## Calculated mean nearest-neighbour distance, density and formation energy of crystals that contain tellurium

The table below lists the mean nearest-neighbour distance, density and formation energy of 9 crystals that contain tellurium, calculated with LDA in SIESTA 5.4.2. The mean atomic mass column needs no calculation of the crystal. The formula fixes it.

```
crystal             mean nearest-neighbour distance (Å)  density (g/cm³)  mean atomic mass (u)  formation energy (eV/atom)
PtWTe4 (Cm)                                        2.68              9.8                 148.2                        0.00
Te8S (C2)                                          2.82              6.4                 117.0                       -0.01
Mg2Ag4SiGeTe8 (C2)                                 2.63              5.6                 100.1                       -0.11
ZnCdHg2Te4 (P-42m)                                 2.71              7.0                 136.2                       -0.15
Bi8TeSe3 (P3m1)                                    3.03              9.1                 169.7                       -0.15
NbWTe4 (Cm)                                        2.73              8.8                 131.2                       -0.21
Pt2Te3S (P3m1)                                     2.62             10.1                 134.2                       -0.32
Sn4Te3Se (C2/m)                                    3.05              6.6                 117.1                       -0.35
W2TeSe3 (P3m1)                                     2.57              9.7                 122.0                       -0.41
```

Compare the mean atomic mass and density columns: a higher mean atomic mass tends to go with a higher density. Not every pair follows this. For ZnCdHg2Te4 and W2TeSe3 the mean atomic mass is 136.2 u and 122.0 u, and the density is 7.0 g/cm³ and 9.7 g/cm³, so ZnCdHg2Te4 has the higher mean atomic mass but the lower density.

ZnCdHg2Te4 is less dense than W2TeSe3 even with heavier atoms, since each atom takes up more space: 32.438 Å³ for ZnCdHg2Te4 and 20.849 Å³ for W2TeSe3. Among these crystals, Mg2Ag4SiGeTe8 has the lowest density (5.6 g/cm³) and Pt2Te3S the highest (10.1 g/cm³).